Here we give the lattice parameter a, Young's modulus and longitudinal speed of sound for 6 crystals of space group Im-3m that contain nickel. These are calculated values, obtained with PET-OMat-S in UPET 0.3.1.

```
crystal	a (Å)	Young's modulus (GPa)	longitudinal speed of sound (km/s)
Zr4Ni7Ge6	7.937	160.5	5.39
Hf4Ni7Ge6	7.896	146.8	4.70
Ti4Ni7Ge6	7.715	154.8	5.55
Al4NiRu3	5.953	265.9	6.66
Al4Ni3Ru	5.839	206.4	6.57
Al4CoNi3	5.760	179.1	6.48
```

Zr4Ni7Ge6 has the largest lattice parameter a in the set, at 7.937 Å, while the smallest lattice parameter a belongs to Al4CoNi3, at 5.760 Å. Crystals with a higher longitudinal speed of sound tend to have a smaller lattice parameter a, though not without exceptions. Compare Al4NiRu3 and Al4CoNi3. The longitudinal speed of sound of Al4NiRu3 (6.66 km/s) is higher than that of Al4CoNi3 (6.48 km/s), but the lattice parameter a of Al4NiRu3 (5.953 Å) is larger than that of Al4CoNi3 (5.760 Å).